Calculated band gaps of crystals of space group P3m1 that contain carbon

This memo covers 8 crystals of space group P3m1 that contain carbon. Their band gaps were calculated with VASP using G0W0@PBEsol, and the results are tabulated below. The geometries used here are those obtained from an earlier relaxation with PBEsol. Mean atomic masses are taken from the formulae rather than from the calculations.

```
crystal  mean atomic mass (u)  band gap (eV)
SnC                     65.36          1.363
CdSiCS                  46.14          1.451
HfSi5C6                 32.58          1.765
Si4SnC5                 29.11          1.594
Si5SnC6                 27.60          1.410
Si3GeC4                 25.62          2.756
Si5GeC6                 23.76          2.483
SiC                     20.05          2.594
```

For band gap, the extremes are Si3GeC4 at 2.756 eV and SnC at 1.363 eV, the former being the largest and the latter the smallest in the table. There is a general tendency for the band gap to be smaller where the mean atomic mass is higher. Compare HfSi5C6 with Si5SnC6: mean atomic mass 32.58 u against 27.60 u, band gap 1.765 eV against 1.410 eV. Here the higher mean atomic mass comes with a larger band gap, contrary to the tendency. Averaged over the 3 crystals that contain tin, the band gap is 1.456 eV. For the others the mean is 2.210 eV.